For 10 crystals that contain iron, the following table gives the maximum atomic spin moment, degree of spin polarisation near the Fermi level and density of states near the Fermi level. These values come from calculations with LDA, carried out in CP2K. It should be kept in mind that the geometries come from a prior relaxation with PBEsol. While the other values are calculated, the mean atomic mass simply follows from the chemical formula of each crystal.

| crystal | max. spin moment of an atom (μB) | mean atomic mass (u) | degree of spin polarisation (%) | DOS within 0.2 eV of the Fermi level (states/eV per atom) |
|---|---|---|---|---|
| Fe2Mo2N (P4/mmm) | 0.68 | 63.5 | 27 | 0.9 |
| Fe2MoB4 (Immm) | 0.78 | 35.8 | 65 | 0.5 |
| Mn3FeSi4 (R3) | 0.91 | 41.6 | 41 | 0.8 |
| FeNiB (Ima2) | 2.05 | 41.8 | 41 | 0.8 |
| FeSn (P6/mmm) | 2.05 | 87.3 | 26 | 0.8 |
| ZrGa2Fe2 (I4/mmm) | 2.23 | 68.5 | 10 | 0.7 |
| FeCo (R-3m) | 2.53 | 57.4 | 66 | 1.1 |
| FeCo3 (P2/m) | 2.60 | 58.2 | 68 | 1.0 |
| Fe2Co4Ni (C2/m) | 2.63 | 58.0 | 68 | 1.0 |
| Fe2SnPbO6 (Fm-3m) | 2.91 | 53.4 | 6 | 0.4 |

On the whole, the density of states near the Fermi level and the degree of spin polarisation near the Fermi level rise together: where the density of states near the Fermi level is higher, the degree of spin polarisation near the Fermi level is mostly higher too, with some exceptions. Compare Fe2Mo2N with Fe2MoB4: Fe2Mo2N has the higher density of states near the Fermi level, 0.9 states/eV per atom against 0.5 states/eV per atom, while its degree of spin polarisation near the Fermi level of 27 % is lower than the 65 % of Fe2MoB4. The two ends of the table in density of states near the Fermi level are FeCo, with 1.1 states/eV per atom, and Fe2SnPbO6, with 0.4 states/eV per atom, the former having the highest density of states near the Fermi level and the latter the lowest density of states near the Fermi level. A mean density of states near the Fermi level of 1.0 states/eV per atom is found for the 3 crystals that contain cobalt, against 0.7 states/eV per atom for all the rest.